# A table of density of states near the Fermi level and work function for films with (100) faces

We calculated the density of states near the Fermi level and work function of 6 films with (100) faces with SCAN+rVV10, using VASP. The results are shown in the table below. The atomic positions and cell shapes come from an earlier relaxation with r2SCAN.

| crystal | crystal structure | film | DOS within 0.2 eV of the Fermi level (states/eV per atom) | work function (eV) |
|---|---|---|---|---|
| Ba2IrO4(100) | I4/mmm | 8.0 Å | 0.621 | 3.2 |
| CaNiGe(100) | P4/nmm | 6.2 Å | 0.571 | 3.2 |
| YPd2Ge2(100) | I4/mmm | 8.4 Å | 0.537 | 4.4 |
| In3SbTe2(100) | Immm | 8.6 Å | 0.260 | 4.6 |
| WP2(100) | C2/m | 11.1 Å | 0.396 | 4.8 |
| Cd2TeSe(100) | P4/nmm | 6.2 Å | 0.307 | 5.0 |

In this table, a larger work function mostly comes with a lower density of states near the Fermi level. We should read this as a tendency, since not every pair of crystals follows it. We can see an exception when we compare WP2(100) with In3SbTe2(100). WP2(100) has the larger work function (4.8 eV against 4.6 eV), and yet its density of states near the Fermi level of 0.396 states/eV per atom is higher than the 0.260 states/eV per atom of In3SbTe2(100). The crystal with the highest density of states near the Fermi level is Ba2IrO4(100) (0.621 states/eV per atom), and the one with the lowest density of states near the Fermi level is In3SbTe2(100) (0.260 states/eV per atom).